## Crystals of space group P4/mmm: computed minimum optical phonon frequency, density, maximum zone-centre phonon frequency without LO shift and mean nearest-neighbour distance

We calculated minimum optical phonon frequency, density, maximum zone-centre phonon frequency without LO shift and mean nearest-neighbour distance for 10 crystals of space group P4/mmm with vdW-DF-cx in SIESTA, and the results are collected in the table below.

```
crystal  min. optical phonon at Γ (cm⁻¹)  density (g/cm³)  max. phonon at Γ, no LO shift (cm⁻¹)  mean nearest-neighbour distance (Å)
CaCdO2                           -255.76              5.4                                602.17                               2.2632
MgCuO2                           -198.01              4.9                                706.36                               2.0067
Sc5InN6                          -105.71              5.1                                642.64                               2.2277
GaSnTe2                            20.77              6.3                                101.97                               3.0820
CuIr                              164.77             16.2                                250.81                               2.6393
RhIr                              172.76             17.7                                221.45                               2.6945
MgZnO2                            176.96              5.2                                488.84                               2.1342
VGa                               178.67              7.3                                283.72                               2.6380
Zr2CN                             218.57              7.0                                522.94                               2.3130
AlCu                              231.28              5.6                                281.79                               2.6050
```

Sorting by maximum zone-centre phonon frequency without LO shift mostly sorts by mean nearest-neighbour distance in reverse: crystals with a higher maximum zone-centre phonon frequency without LO shift generally show a smaller mean nearest-neighbour distance. CaCdO2 and MgZnO2 are a case where it does not hold. CaCdO2 has 602.17 cm⁻¹ for maximum zone-centre phonon frequency without LO shift and MgZnO2 has 488.84 cm⁻¹, yet the mean nearest-neighbour distance of CaCdO2 is larger, at 2.2632 Å against 2.1342 Å. The largest mean nearest-neighbour distance in the table belongs to GaSnTe2, at 3.0820 Å, and the smallest to MgCuO2, at 2.0067 Å. Please keep in mind that the phonon frequencies below use a minus sign for imaginary values. Even one imaginary frequency shows that the structure is unstable in this form.